The density of states near the Fermi level, degree of spin polarisation near the Fermi level, lattice parameter a and maximum atomic spin moment of 10 crystals with the cubic Laves structure in this table come from PBE calculations in VASP.

```
crystal  DOS within 0.2 eV of the Fermi level (states/eV per atom)  degree of spin polarisation (%)  a (Å)  max. spin moment of an atom (μB)
Co2Mo                                                        1.579                            34.30   6.62                             0.798
LuFe2                                                        0.921                             8.89   7.15                             1.817
ScFe2                                                        0.759                            22.96   6.95                             1.703
ZrFe2                                                        0.763                            15.16   7.03                             1.870
HfFe2                                                        0.700                             1.37   6.98                             1.882
LuMn2                                                        1.379                            38.92   7.12                             0.341
DyAl2                                                        2.127                            68.46   7.89                             4.621
HfCo2                                                        1.308                            34.97   6.87                             0.636
FeNi2                                                        1.308                            72.43   6.55                             2.952
ZrMn2                                                        1.080                            41.88   7.02                             0.924
```

DyAl2 has the highest density of states near the Fermi level in the table, 2.127 states/eV per atom, and HfFe2 the lowest, 0.700 states/eV per atom. The density of states near the Fermi level and the degree of spin polarisation near the Fermi level tend to rise together: a higher density of states near the Fermi level mostly comes with a higher degree of spin polarisation near the Fermi level. The trend fails for Co2Mo against ZrMn2. Density of states near the Fermi level: 1.579 states/eV per atom and 1.080 states/eV per atom. Degree of spin polarisation near the Fermi level: 34.30 % and 41.88 %. So Co2Mo has the higher density of states near the Fermi level, yet its degree of spin polarisation near the Fermi level is lower. LuFe2 and ScFe2 likewise go against the tendency. The density of states near the Fermi level of LuFe2 is higher (0.921 states/eV per atom against 0.759 states/eV per atom), and still its degree of spin polarisation near the Fermi level is lower (8.89 % against 22.96 %). 5 crystals here contain iron. Their density of states near the Fermi level averages 0.890 states/eV per atom, against 1.495 states/eV per atom for the others.